The table below lists the maximum gap near the Fermi level and maximum atomic spin moment of 11 point defects in crystals that contain oxygen, all calculated with PBE in VASP.

| crystal | crystal structure | defect | max. gap near the Fermi level (eV) | max. spin moment of an atom (μB) |
|---|---|---|---|---|
| MnO | R-3m | Mn vacancy, +4.5% biaxial strain in the (0001) plane, cell of 31 atoms | 0.28 | 4.31 |
| LiMnCoO4 | Imma | Fe-doped, cell of 28 atoms | 0.21 | 2.76 |
| CoSO4 | Cmcm | N-doped, cell of 36 atoms | 0.24 | 2.72 |
| LaCr2BO6 | R32 | Cr-on-La antisite, cell of 40 atoms | 0.80 | 2.63 |
| Na2TaNbO6 | R3 | N-doped, cell of 30 atoms | 1.59 | 0.46 |
| Mg3Zn2O5 | R-3m | N-doped, cell of 40 atoms | 1.93 | 0.38 |
| CaH2O2 | – | 12.5% F, sheet | 3.81 | 0.38 |
| TiO2 | Pnnm | 12.5% H, −1.5% biaxial strain in the (100) plane | 2.02 | 0.36 |
| Zr3N2O3 | Cmc2_1 | 25% C | 1.76 | 0.34 |
| NaAlO2 | R-3m | Al vacancy, cell of 51 atoms | 4.37 | 0.33 |
| Ga2CdO4 | spinel | Cd-on-Ga antisite, cell of 28 atoms | 0.99 | 0.12 |

Of the crystals in the table, the Al vacancy in NaAlO2 has the largest maximum gap near the Fermi level (4.37 eV) and Fe-doped LiMnCoO4 has the smallest maximum gap near the Fermi level (0.21 eV). The data suggest that the maximum gap near the Fermi level tends to decrease as the maximum atomic spin moment increases, even if not every crystal follows this. One exception concerns CaH2O2 with 12.5% F and the Cd-on-Ga antisite in Ga2CdO4. The maximum atomic spin moment is larger for CaH2O2 with 12.5% F (0.38 μB) than for the Cd-on-Ga antisite in Ga2CdO4 (0.12 μB), while the maximum gap near the Fermi level of CaH2O2 with 12.5% F, at 3.81 eV, is larger than that of the Cd-on-Ga antisite in Ga2CdO4, at 0.99 eV.